# Point defects in crystals that contain aluminium, calculated outward shift of the neighbours, defect formation energy and maximum shift of a host atom

The table lists outward shift of the neighbours, defect formation energy and maximum shift of a host atom for 11 point defects in crystals that contain aluminium, calculated with LDA in the unnamed code.

| crystal | crystal structure | defect | mean outward shift of neighbours (Å) | defect formation energy (eV) | max. shift of a host atom (Å) |
|---|---|---|---|---|---|
| AlGaO3 | R3c | Ga-on-Al antisite, cell of 40 atoms | 0.05 | 3.18 | 0.1 |
| Al5GaAs3P2N | Cm | P-on-As antisite (site 2 of 3), cell of 36 atoms | -0.06 | -0.30 | 0.1 |
| AlGaBiAs | R3m | Ga-on-As antisite, cell of 28 atoms | -0.06 | 1.12 | 0.1 |
| Sc3AlN4 | Cmmm | N vacancy (next to 1 Al and 5 Sc), cell of 31 atoms | 0.06 | 3.93 | 0.1 |
| MgSc4Al2Cd | R-3m | Sc-on-Al antisite, cell of 32 atoms | -0.01 | 2.02 | 0.1 |
| Al3Ga3Sb5As | Cm | As-on-Sb antisite (site 3 of 5), cell of 24 atoms | -0.13 | -0.48 | 0.2 |
| GaAlAs2 | Cm | As-on-Ga antisite (site 3 of 3), cell of 24 atoms | 0.12 | 1.97 | 0.2 |
| ScAlGaInO6 | R3 | Al-on-In antisite, cell of 40 atoms | -0.16 | -3.39 | 0.2 |
| Al4C3 | R-3m | Al vacancy (site 2 of 2), cell of 27 atoms | 0.16 | 4.72 | 0.3 |
| AlInO3 | R3c | Al vacancy, cell of 39 atoms | 0.16 | 13.12 | 0.3 |
| AlGaInAs3 | Cm | As vacancy (next to 2 Al and 2 In), cell of 35 atoms | -0.25 | 2.73 | 0.5 |

- On the whole, defect formation energy follows outward shift of the neighbours: the larger the outward shift of the neighbours, the higher the defect formation energy, with exceptions.
- The P-on-As antisite in Al5GaAs3P2N and the As vacancy in AlGaInAs3 go against this: the P-on-As antisite in Al5GaAs3P2N has the larger outward shift of the neighbours (-0.06 Å against -0.25 Å) but the lower defect formation energy (-0.30 eV against 2.73 eV).
- Crystals that contain gallium (7 of them) average -0.07 Å in outward shift of the neighbours. The others average 0.09 Å.